Mean nearest-neighbour distance and ionisation energy for sheets that contain selenium

For each of 6 sheets that contain selenium, the file records the mean nearest-neighbour distance and ionisation energy as calculated with r2SCAN+D4 using the unnamed code.

| crystal | form | mean nearest-neighbour distance (Å) | ionisation energy (eV) |
|---|---|---|---|
| GaSe | 2 layers | 2.444 | 5.72 |
| Ga3InSe4 | 2 layers | 2.474 | 5.83 |
| AlIn5TeSe3S2 | single layer | 2.534 | 6.03 |
| MgSbSe3 | 3 layers | 2.546 | 6.22 |
| In2SeS | 2 layers | 2.584 | 6.04 |
| InSe | 2 layers | 2.660 | 5.64 |

At 2.660 Å, the mean nearest-neighbour distance of InSe is the largest in the table, whereas that of GaSe, at 2.444 Å, is the smallest. Within this table, ionisation energy and mean nearest-neighbour distance show no clear relationship.